The band gaps of 6 crystals that contain sulfur were determined by r2SCAN+D4 calculations in VASP 6.6.1 and are presented below. Structural relaxation preceded the present calculations and was carried out with HSE06. Unlike the other columns, the mean atomic mass is determined by the formula alone and not by the calculations.

<table>
<tr><th>crystal</th><th>structure</th><th>band gap (eV)</th><th>mean atomic mass (u)</th></tr>
<tr><td>Al2Au2SeS3</td><td>C2</td><td>1.920</td><td>78</td></tr>
<tr><td>Ba2SrS3</td><td>Immm</td><td>2.634</td><td>76</td></tr>
<tr><td>Al2Ag2SeS3</td><td>C2</td><td>2.273</td><td>56</td></tr>
<tr><td>Al2Cu2SeS3</td><td>C2</td><td>2.011</td><td>45</td></tr>
<tr><td>Li2Al2SeS3</td><td>C2</td><td>3.834</td><td>30</td></tr>
<tr><td>MgS</td><td>wurtzite</td><td>4.141</td><td>28</td></tr>
</table>

The largest band gap in the table, 4.141 eV, belongs to MgS, and the smallest, 1.920 eV, to Al2Au2SeS3. A larger band gap is, for the most part, accompanied by a lower mean atomic mass. This tendency is not without exceptions. Although Ba2SrS3 has the larger band gap (2.634 eV against 2.011 eV for Al2Cu2SeS3), its mean atomic mass of 76 u is higher than that of Al2Cu2SeS3, 45 u. The series Al2Cu2SeS3 2.011 eV, Al2Ag2SeS3 2.273 eV, Al2Au2SeS3 1.920 eV, which differs only in one element of the same group, shows no uniform trend in band gap.